# Densities in a set of crystals of two elements

I calculated the densities of 14 crystals of two elements with r2SCAN+SOC in the unnamed plane-wave code and list the results in the table below. I list the mean atomic mass for reference. It follows from the chemical formula rather than from the calculations.

```
crystal,structure,density (g/cm³),mean atomic mass (u)
W3Mo,Fm-3m,16.962,161.87
AuSn,rock salt,11.474,157.84
InAu,P4/nmm,12.032,155.89
Hf2Mo,I4/mmm,12.685,150.98
TiW3,Fm-3m,15.774,149.85
ZnAu,P4/nmm,13.563,131.18
AlAu,P4/nmm,11.186,111.98
Nb8Sn,I4/mmm,8.613,95.77
BeTe,zinc blende,5.011,68.31
V2Mo,I4/mmm,7.853,65.94
La2O3,P-3m1,6.585,65.16
CdO,wurtzite,6.565,64.20
Ti2Mo,I4/mmm,6.454,63.89
ZnO,wurtzite,5.722,40.69
```

Of all entries, W3Mo has the highest density (16.962 g/cm³) and BeTe the lowest (5.011 g/cm³). In general, the density is higher where the mean atomic mass is higher, although the trend is not strict. An exception is found for AuSn and TiW3: the mean atomic mass of AuSn is higher (157.84 u against 149.85 u), yet its density is lower (11.474 g/cm³ against 15.774 g/cm³). Density is the mean atomic mass divided by the volume per atom. Thus AuSn, with a volume per atom of 22.84 Å³ against 15.77 Å³ for TiW3, ends up less dense although its atoms are heavier. Among the crystals, 3 contain oxygen. Their mean density is 6.291 g/cm³, compared with 11.055 g/cm³ for the others.